**Crystals that contain tellurium: effective hole mass, band gap and mean nearest-neighbour distance**

Here are 9 crystals that contain tellurium, each with its effective hole mass, band gap and mean nearest-neighbour distance as calculated with SCAN in VASP 6.6.1.

```
crystal    structure  hole mass (mₑ)  band gap (eV)  mean nearest-neighbour distance (Å)
CaTe       rock salt             0.4           1.95                                3.192
Ca4Te3S        Pm-3m             0.4           2.09                                3.115
Ca2TeSe       P4/mmm             0.4           2.15                                3.088
K3SbTe4        I-43m             0.9           0.55                                3.033
Ge3SnTe4          Cm             0.1           0.37                                2.869
MgCd2Te3        Imm2             0.3           1.61                                2.800
ScAuTe2         R-3m             0.2           0.40                                2.625
K2TeO3           P-3             2.2           3.81                                2.160
K3NaTe2O6        P-3             2.0           3.85                                2.143
```

On the whole, the effective hole mass and the band gap rise together, though not in every case. K3SbTe4 and CaTe go against this. K3SbTe4 has the larger effective hole mass (0.9 mₑ against 0.4 mₑ), yet its band gap is smaller (0.55 eV against 1.95 eV). Of all entries, K2TeO3 has the largest effective hole mass (2.2 mₑ) and Ge3SnTe4 the smallest effective hole mass (0.1 mₑ).